This table lists the density and band gap of 13 crystals that contain barium. We calculate all values with PBE in VASP.

| crystal | structure | density (g/cm³) | band gap (eV) |
|---|---|---|---|
| BaBr2 | P-62m | 4.72 | 3.9 |
| Ba2SrHf4PbO12 | I4/mmm | 8.45 | 3.7 |
| Cs2BaPbCl6 | P4/mmm | 3.33 | 2.9 |
| BaHf2SnO6 | I-42m | 8.20 | 2.8 |
| Ba2SrTi3O9 | Amm2 | 5.53 | 2.2 |
| BaSnF6 | P2/m | 4.55 | 1.0 |
| BaSr3Ta2In2O12 | I4mm | 6.85 | 0.9 |
| BaCu2PI | I4mm | 5.49 | 0.3 |
| BaZrAl4Si2Ge2 | P2/m | 4.15 | 0.0 |
| Ba2Sc2CuO6 | I4/mmm | 5.25 | 0.0 |
| BaCaAs | I4/mmm | 4.23 | 0.0 |
| BaSb2 | P2_1/m | 5.80 | 0.0 |
| Ba2PdO3 | Immm | 6.66 | 0.0 |

Cs2BaPbCl6 shows the lowest density (3.33 g/cm³), while Ba2SrHf4PbO12 shows the highest (8.45 g/cm³). The band gap and the density show no clear relation in this table. The 6 crystals that contain oxygen have a mean density of 6.82 g/cm³. The others average 4.61 g/cm³.